We calculated the elastic constant C33, elastic constant C11, bulk modulus and elastic constant C44 of 8 crystals that contain selenium with MACE-MPA-0, using MACE. The results are collected in the table.

| crystal | C33 (GPa) | C11 (GPa) | bulk modulus (GPa) | C44 (GPa) |
|---|---|---|---|---|
| Hg2SeS (P3m1) | 75.4 | 59 | 43 | 11.0 |
| CdHgSeS (P3m1) | 79.3 | 61 | 43 | 11.6 |
| CaCu2SnSe4 (I-4) | 52.3 | 57 | 46 | 12.8 |
| CdPb2Se3 (P-3m1) | 70.9 | 69 | 48 | 22.3 |
| MgCdSe2 (I-42d) | 54.1 | 54 | 42 | 22.5 |
| SnPb2SeS2 (P3m1) | 58.2 | 72 | 44 | 26.1 |
| ZnBe3Se2S2 (P3m1) | 176.7 | 136 | 80 | 36.2 |
| Y2SeO2 (P-3m1) | 180.4 | 153 | 91 | 62.6 |

If one sorts the crystals by bulk modulus, the elastic constant C11 mostly increases along with it: a higher bulk modulus tends to come with a higher elastic constant C11. The tendency does not hold for CaCu2SnSe4 and CdHgSeS. With 46 GPa against 43 GPa, CaCu2SnSe4 has the higher bulk modulus, but with 57 GPa against 61 GPa, its elastic constant C11 is lower.